# Table of minimum direct gap and mean nearest-neighbour distance for sheets that contain selenium

Below are minimum direct gap and mean nearest-neighbour distance of 18 sheets that contain selenium. All values were calculated with optB88-vdW in CP2K 2026.2.

| crystal | form | minimum direct gap (eV) | mean nearest-neighbour distance (Å) |
|---|---|---|---|
| Al2SeS | 2 layers | 2.601 | 2.40 |
| GeSe | single layer | 2.588 | 2.58 |
| GaSe | single layer | 1.835 | 2.50 |
| WSeS | single layer | 1.687 | 2.47 |
| Mo2SeS3 | single layer | 1.578 | 2.45 |
| MoSeS | single layer | 1.527 | 2.48 |
| W2TeSe3 | single layer | 1.360 | 2.59 |
| CdSe | single layer | 1.316 | 2.60 |
| SnSeS | single layer | 1.312 | 2.68 |
| Ge2SeS | 3 layers | 1.289 | 2.52 |
| WTeSe | single layer | 1.273 | 2.64 |
| MoTeSe | single layer | 1.193 | 2.64 |
| W2SeS3 | 3 layers | 1.033 | 2.44 |
| PtSe2 | 2 layers | 0.953 | 2.55 |
| GaIn3Se4 | 2 layers | 0.893 | 2.62 |
| BiSbTe2Se | 3 layers | 0.412 | 3.08 |
| Sb2Se3 | parallel, Se over a deeper Se | 0.399 | 2.88 |
| Hf3Te2Se3S | single layer | 0.296 | 2.68 |

On the whole, mean nearest-neighbour distance runs against minimum direct gap: the larger the minimum direct gap, the smaller the mean nearest-neighbour distance, with exceptions. One exception: the minimum direct gap of GeSe is larger than that of W2SeS3, 2.588 eV against 1.033 eV, yet its mean nearest-neighbour distance, 2.58 Å, is larger than 2.44 Å. Likewise, SnSeS has a larger minimum direct gap than PtSe2 (1.312 eV vs. 0.953 eV) but a larger mean nearest-neighbour distance (2.68 Å vs. 2.55 Å).